Mean nearest-neighbour distance and maximum zone-centre phonon frequency without LO shift across a set of crystals of space group Cmm2

Below are mean nearest-neighbour distance and maximum zone-centre phonon frequency without LO shift for 13 crystals of space group Cmm2. Every value is a calculated result. The calculations used SevenNet-l3i5 and were run in SevenNet.

```
crystal,mean nearest-neighbour distance (Å),"max. phonon at Γ, no LO shift (cm⁻¹)"
WMoO6,1.8219,965
Si2GeSnO8,1.8277,843
W2SiGeO8,1.8855,766
Hf2SiGeO8,1.8889,824
SiGeSn2O8,1.8903,794
HfGe2SnO8,1.9501,786
NbIr2RuO8,1.9901,721
MnFe2CoB2,2.1274,531
Ba2SrZr3O9,2.2595,756
HfCo5NiGe6,2.4383,325
SrZrAg2Te4,2.8391,220
ZrAg2PbTe4,2.8590,219
CaZrAg2Te4,2.9086,177
```

The mean nearest-neighbour distance is largest for CaZrAg2Te4 (2.9086 Å) and smallest for WMoO6 (1.8219 Å). Sorting by mean nearest-neighbour distance gives a rough picture of the maximum zone-centre phonon frequency without LO shift. Crystals with a larger mean nearest-neighbour distance mostly have a lower maximum zone-centre phonon frequency without LO shift. SiGeSn2O8 and W2SiGeO8 are an example of an exception. Although the mean nearest-neighbour distance of SiGeSn2O8 is larger, at 1.8903 Å against 1.8855 Å, its maximum zone-centre phonon frequency without LO shift is higher, at 794 cm⁻¹ against 766 cm⁻¹.